Films with (11-20) faces: band gap and surface energy

I ran PBE calculations in VASP 6.6.1 on 12 films with (11-20) faces to get their band gap and surface energy. The table gives the results.

| crystal | crystal structure | film | band gap (eV) | surface energy (J/m²) |
|---|---|---|---|---|
| NaS(11-20) | P6_3/mmc | 11.3 Å | 1.219 | 0.39 |
| AlInCu2Se4(11-20) | P-3m1 | 9.9 Å | 0.572 | 0.16 |
| PdTeSe(11-20) | P3m1 | 3.9 Å | 0.415 | 0.35 |
| InAlSb2(11-20) | R3m | 6.8 Å | 0.190 | 0.45 |
| CoNiSi4(11-20) | R-3m | 7.6 Å | 0.000 | 1.47 |
| Sn3Te2Se(11-20) | P-3m1 | 6.7 Å | 0.000 | 0.40 |
| LiAuSn(11-20) | P6_3/mmc | 7.1 Å | 0.000 | 0.65 |
| TiTaC2(11-20) | R-3m | 6.2 Å | 0.000 | 3.51 |
| LiCoO2(11-20) | R-3m | 4.3 Å | 0.000 | 2.04 |
| TiTaAlC(11-20) | R3m | 9.2 Å | 0.000 | 2.50 |
| WC(11-20) | WC type | 10.2 Å | 0.000 | 3.75 |
| Lu(11-20) | hcp | 5.3 Å | 0.000 | 1.12 |

Of all entries, WC(11-20) comes out with the highest surface energy (3.75 J/m²), while AlInCu2Se4(11-20) has the lowest (0.16 J/m²). On the whole, the surface energy is lower where the band gap is larger. NaS(11-20) does not fit this: its band gap is larger than that of AlInCu2Se4(11-20) (1.219 eV against 0.572 eV), yet its surface energy is higher (0.39 J/m² against 0.16 J/m²).